### Point defects in crystals that contain aluminium, distance to the site's neighbours and change in volume per atom

Calculated values of the distance to the site's neighbours and change in volume per atom follow for 16 point defects in crystals that contain aluminium. The method is MACE-MPA-0+D3(BJ), and the program is MACE 0.3.16.

| crystal | crystal structure | defect | mean distance to neighbours (Å) | change in volume (%) |
|---|---|---|---|---|
| LaYAl2O6 | R32 | Si-doped, cell of 40 atoms | 1.81 | -1.1 |
| ScAlN2 | P3m1 | 25% Si | 1.81 | -1.7 |
| VCr2AlO6 | R3 | Si-doped, cell of 40 atoms | 1.84 | -0.2 |
| MgAlGaO4 | R3m | 6.25% N | 1.91 | 0.6 |
| GaAlN2 | P3m1 | 12.5% C | 1.98 | 1.3 |
| Al2O3 | R-3c | V-doped, cell of 40 atoms | 2.01 | 1.5 |
| AlGaO3 | Cm | 8.33% P | 2.13 | 9.0 |
| NbAlO4 | Pnc2 | Zn-doped, cell of 24 atoms | 2.13 | 3.3 |
| ScAlO3 | R3c | 12.5% Zr | 2.15 | 0.0 |
| AlGa3In2N6 | Cm | Cd-doped, cell of 24 atoms | 2.22 | 0.5 |
| GaAlAs2 | P3m1 | Be-doped, cell of 36 atoms | 2.30 | -0.9 |
| Sc3AlInN5 | R3m | 20% O | 2.35 | 5.1 |
| Al2SbAs | Pmn2_1 | P-doped, cell of 32 atoms | 2.38 | -0.8 |
| AlGa2In3P6 | Cm | Zn-doped, cell of 36 atoms | 2.42 | -0.2 |
| Al3As2P | Imm2 | Ti-doped, cell of 30 atoms | 2.43 | 0.0 |
| Al5InAs6 | Cm | 10% Zn | 2.47 | 1.0 |

Sorting by the change in volume per atom does not give any clear pattern in the distance to the site's neighbours. For the 4 crystals that contain arsenic, the distance to the site's neighbours averages 2.40 Å, compared with 2.06 Å for all others.